### Worked example: the longitudinal speed of sound, Young's modulus, Debye temperature and c-axis product of resistivity and mean free path of crystals that contain titanium

Here we look at 9 crystals that contain titanium. Their longitudinal speed of sound, Young's modulus, Debye temperature and c-axis product of resistivity and mean free path, as listed below, are results of calculations with r2SCAN, performed in the unnamed plane-wave code.

| crystal | structure | longitudinal speed of sound (km/s) | Young's modulus (GPa) | elastic Debye temperature (K) | c-axis product of resistivity and mean free path (×10⁻¹⁶ Ω m²) |
|---|---|---|---|---|---|
| TiNb2CN2 | P-6m2 | 8.439 | 403.8 | 712.9 | 12.21 |
| TiTaSi2 | R-3m | 5.441 | 142.1 | 358.4 | 12.48 |
| TiCuAg | P3m1 | 4.368 | 72.2 | 245.2 | 14.25 |
| HfTiCN | P4/mmm | 7.523 | 486.7 | 682.0 | 9.86 |
| TiAgIr2 | P4/mmm | 5.117 | 293.0 | 369.7 | 13.84 |
| TiMoN | I4_1md | 7.054 | 265.7 | 543.2 | 17.63 |
| Ti2MoN3 | I4/mmm | 8.667 | 368.3 | 717.7 | 12.16 |
| TiNbB | P3m1 | 6.338 | 179.3 | 472.4 | 33.55 |
| TiWN | P3m1 | 6.412 | 359.0 | 509.8 | 9.14 |

In most cases, a crystal whose c-axis product of resistivity and mean free path is larger has a Young's modulus that is lower. Not every crystal fits this picture. For TiNb2CN2 the c-axis product of resistivity and mean free path is 12.21 ×10⁻¹⁶ Ω m², which is larger than the 9.14 ×10⁻¹⁶ Ω m² of TiWN, but for TiWN the Young's modulus is 359.0 GPa, and that of TiNb2CN2, 403.8 GPa, is higher. Averaged over the 5 crystals that contain nitrogen, the c-axis product of resistivity and mean free path comes to 12.20 ×10⁻¹⁶ Ω m², compared with 18.53 ×10⁻¹⁶ Ω m² for the others.